### Results for crystals that contain oxygen: minimum direct gaps

We calculated minimum direct gaps for 15 crystals that contain oxygen. The method was PBEsol+D3 and the program was SIESTA 5.4.2. The results are collected in the table below. Before these calculations, each structure had been relaxed with PBE. Unlike the other columns, the mean atomic mass was not computed. It is simply read off from the formula.

\begin{tabular}{lrrr}
\hline
crystal & structure & minimum direct gap (eV) & mean atomic mass (u) \\
\hline
CaCO3 & Pnma & 4.579 & 20 \\
InCuO2 & P6\_3/mmc & 0.494 & 53 \\
GeSnO4 & I4\_1/a & 0.715 & 43 \\
MgGa2O4 & R3m & 2.231 & 33 \\
SrCO3 & Pnma & 4.520 & 30 \\
MgZn3Cd2O6 & C222 & 0.568 & 45 \\
AlGaO3 & R3c & 3.600 & 29 \\
MgGa4CdO8 & F-43m & 2.087 & 39 \\
MgZnO2 & R3m & 1.508 & 30 \\
Cd2SiO4 & Pbam & 0.774 & 45 \\
Zn3CdO4 & P3m1 & 0.178 & 47 \\
Mg3CdO4 & P3m1 & 1.095 & 31 \\
SrSnO3 & P4/mbm & 1.653 & 51 \\
MgGa2O4 & Imma & 2.288 & 33 \\
LaAlO3 & Imma & 3.784 & 43 \\
\hline
\end{tabular}

Sorting the rows by minimum direct gap reveals a pattern. Crystals whose minimum direct gap is larger tend to have a mean atomic mass that is lower, though not in every case. The tendency does not hold everywhere. Take LaAlO3 and MgZnO2. The minimum direct gap of LaAlO3 is 3.784 eV and that of MgZnO2 is 1.508 eV, so LaAlO3 has the larger minimum direct gap. Even so, the mean atomic mass of LaAlO3 is higher than that of MgZnO2, 43 u compared with 30 u. CaCO3 has the largest minimum direct gap in the table, 4.579 eV. At the other end, Zn3CdO4 has the smallest minimum direct gap, 0.178 eV.